Computed maximum atomic spin moments of crystals that contain sulfur

I calculated the maximum atomic spin moments of 6 crystals that contain sulfur with PBEsol+U, using VASP, and collected the results in the following table. All crystals had first been relaxed with PBEsol, and these structures were then used for the calculations. Unlike the other columns, the mean atomic mass did not come from the calculations, since it follows from the formula alone.

<table>
<tr><th>crystal</th><th>structure</th><th>max. spin moment of an atom (μB)</th><th>mean atomic mass (u)</th></tr>
<tr><td>MnGa2S4</td><td>I-4</td><td>4.5</td><td>46.09</td></tr>
<tr><td>CrCuSnS4</td><td>Imma</td><td>3.1</td><td>51.78</td></tr>
<tr><td>Li2FeP2S6</td><td>P312</td><td>3.7</td><td>29.46</td></tr>
<tr><td>CrCuS2</td><td>R3m</td><td>3.1</td><td>44.92</td></tr>
<tr><td>BaFe2S4</td><td>P6_322</td><td>3.5</td><td>53.89</td></tr>
<tr><td>MnZnS2</td><td>Cm</td><td>4.4</td><td>46.11</td></tr>
</table>

Within this set of crystals, mean atomic mass and maximum atomic spin moment showed no clear connection.